## Table of formation energy, transverse speed of sound, Poisson's ratio and shear modulus, crystals of space group P-6m2

Here are formation energy, transverse speed of sound, Poisson's ratio and shear modulus of 8 crystals of space group P-6m2. Every number comes from a PET-OMat-S calculation in UPET 0.3.1.

| crystal | formation energy (eV/atom) | transverse speed of sound (km/s) | Poisson's ratio | shear modulus (GPa) |
|---|---|---|---|---|
| InNi4Ge | −0.1129 | 1.886 | 0.40 | 32.1 |
| TiAgPt2 | −0.4315 | 1.709 | 0.37 | 40.8 |
| Ag4Pt3Ir | 0.0750 | 1.924 | 0.35 | 57.1 |
| Co3Ge2 | −0.0964 | 2.657 | 0.34 | 58.1 |
| Sc7V | 0.1168 | 2.497 | 0.34 | 20.4 |
| Cr6GeSn | 0.1866 | 3.035 | 0.31 | 72.5 |
| RhRu3 | −0.0047 | 3.554 | 0.27 | 153.9 |
| TaNb2VN4 | −1.1372 | 4.729 | 0.23 | 209.7 |

There is a positive tendency between transverse speed of sound and shear modulus. Where the transverse speed of sound is higher, the shear modulus is mostly higher too. Sc7V and TiAgPt2 do not fit the tendency. The transverse speed of sound of Sc7V is higher (2.497 km/s against 1.709 km/s), while its shear modulus is lower (20.4 GPa against 40.8 GPa). The highest shear modulus in the table belongs to TaNb2VN4 (209.7 GPa), the lowest to Sc7V (20.4 GPa).